Crystals of space group P4/mmm compared by volume per atom and Young's modulus

Listed below are 10 crystals of space group P4/mmm with their volume per atom and Young's modulus, each worked out in SevenNet 0.13.0 with SevenNet-0.

```
crystal,volume per atom (Å³),Young's modulus (GPa)
ZrVN2,10.816,199
ZrHfN2,11.998,264
ZrInCN,12.934,262
BaCaNb2O6,13.802,165
HfTiAsC,15.500,220
CaOsSeO2,16.137,60
Ta3WMo2,17.004,119
Mg6InSn,22.787,20
CaMgSe2,23.787,76
Pb2SbF,28.371,34
```

A higher Young's modulus mostly goes with a smaller volume per atom in this table, although the trend is not strict. Not all crystals follow this pattern. The Young's modulus is higher for ZrInCN (262 GPa) than for ZrVN2 (199 GPa), whereas the volume per atom of ZrInCN (12.934 Å³) is larger than that of ZrVN2 (10.816 Å³). A calculation of this kind cannot tell us whether a crystal can be made, and some of the crystals listed here exist only on paper.